The following table gives mean nearest-neighbour distance and surface energy for 12 films with (11-20) faces that contain sulfur, as calculated by LAMMPS 22 Jul 2025 at the Stillinger-Weber level.

```
crystal             crystal structure    film  mean nearest-neighbour distance (Å)  surface energy (J/m²)
ZnS(11-20)                   wurtzite   7.7 Å                                2.339                  1.190
Zn3CdS4(11-20)                   P3m1   9.8 Å                                2.357                  1.082
Zn3Se2S(11-20)                   P3m1   8.0 Å                                2.403                  1.005
Zn4Se3S(11-20)                    R3m   9.8 Å                                2.415                  0.988
ZnCdSeS(11-20)                    R3m   8.1 Å                                2.425                  0.927
Zn2Cd2HgS5(11-20)                 R3m   8.1 Å                                2.427                  0.924
CdS(11-20)                   wurtzite   8.3 Å                                2.526                  0.919
Cd5Se2S3(11-20)                   R3m   8.4 Å                                2.544                  0.851
CdHgS2(11-20)                     R3m  10.5 Å                                2.529                  0.789
Cd3Hg2Se2S3(11-20)                R3m   8.6 Å                                2.548                  0.748
CdHg2S3(11-20)                   P3m1   8.3 Å                                2.531                  0.747
ZnHg2SeS2(11-20)                 P3m1  10.4 Å                                2.469                  0.682
```

Surface energy: maximum 1.190 J/m² for ZnS(11-20), minimum 0.682 J/m² for ZnHg2SeS2(11-20). Crystals with a larger mean nearest-neighbour distance tend to have a lower surface energy.

Cd5Se2S3(11-20) departs from the tendency relative to ZnHg2SeS2(11-20): mean nearest-neighbour distance 2.544 Å against 2.469 Å, surface energy 0.851 J/m² against 0.682 J/m². Its surface energy is thus higher although its mean nearest-neighbour distance is larger. Crystals that contain mercury (5 entries) have a mean surface energy of 0.778 J/m², the others one of 0.995 J/m².